Calculations with CHGNet 0.3.0 in the chgnet package give the change in volume per atom and distance to the site's neighbours of 18 point defects in crystals that contain lithium, collected in the table.

```
crystal	crystal structure	defect	change in volume (%)	mean distance to neighbours (Å)
Na4Li2MnCl8	I4/mmm	Br-doped, cell of 30 atoms	1.438	2.855
LiLa2FeO6	R-3	16.7% S	26.229	2.708
LiGa4Ru	P4/mmm	Zn-doped, cell of 24 atoms	1.073	2.648
LiCl	Immm	Cd-doped, +1.5% biaxial strain in the (110) plane, cell of 54 atoms	1.467	2.622
LiHgP	R3m	In-doped, +3% biaxial strain in the (111) plane, cell of 24 atoms	0.076	2.615
Li2TaNbO6	R3	Pb-doped, cell of 40 atoms	4.775	2.535
Li3Al2GaO6	C2/m	Pb-doped, cell of 36 atoms	6.700	2.267
Li5TaO5	C2/m	10% F	1.329	2.160
LiMoN2	Cm	11.1% Ru, +2% biaxial strain in the (10-10) plane	-0.246	2.107
LiCrO2	R-3m	N-doped, cell of 28 atoms	-0.454	2.093
Li7TaO6	R3	8.33% N	1.082	2.062
LiTaO3	R3c	Nb-doped, cell of 40 atoms	0.213	2.026
LiH	I4/mmm	Mg-doped, −1% biaxial strain in the (001) plane, cell of 54 atoms	0.675	2.001
Li4H3BrO3	P2_1/m	6.25% Co	-1.668	2.000
Li2TaSbO6	R3	Ti-doped, cell of 40 atoms	-0.618	1.986
Li3Cu2O4	C2/m	16.7% Ni	-0.632	1.884
LiNbO3	R3c	25% Si	-2.267	1.838
LiTeH	Pmc2_1	25% P	-11.860	1.445
```

The largest change in volume per atom belongs to LiLa2FeO6 with 16.7% S (26.229 %), the smallest to LiTeH with 25% P (-11.860 %). A larger distance to the site's neighbours mostly goes with a larger change in volume per atom. The trend does not hold for Zn-doped LiGa4Ru and Pb-doped Li3Al2GaO6. Although the distance to the site's neighbours of Zn-doped LiGa4Ru is larger (2.648 Å versus 2.267 Å), its change in volume per atom, 1.073 %, is smaller than that of Pb-doped Li3Al2GaO6, 6.700 %.